Calculations with MACE-MPA-0, carried out in MACE, provided the mean nearest-neighbour distance and surface energy of the 8 films with (11-20) faces given in the table.

| crystal | crystal structure | film | mean nearest-neighbour distance (Å) | surface energy (J/m²) |
|---|---|---|---|---|
| K4ZnP2(11-20) | R-3m | 14.2 Å | 2.782 | 0.3 |
| Ba2N(11-20) | R-3m | 11.8 Å | 2.573 | 0.2 |
| Ca2IN(11-20) | R-3m | 5.6 Å | 2.560 | 0.6 |
| Ga2In3As5(11-20) | R3m | 8.4 Å | 2.547 | 0.4 |
| CoRh(11-20) | R-3m | 6.5 Å | 2.511 | 2.3 |
| Si3C(11-20) | R3m | 6.7 Å | 1.993 | 1.0 |
| ZnCuO2(11-20) | P3m1 | 9.6 Å | 1.926 | 0.7 |
| PrCuO2(11-20) | R-3m | 3.7 Å | 1.913 | 0.7 |

The surface energies and mean nearest-neighbour distances in the table are broadly anticorrelated: crystals with a higher surface energy mostly show a smaller mean nearest-neighbour distance. One deviation from the trend is found when CoRh(11-20) is compared with PrCuO2(11-20): with a higher surface energy (2.3 J/m² against 0.7 J/m²), CoRh(11-20) nevertheless has a mean nearest-neighbour distance that is larger (2.511 Å against 1.913 Å).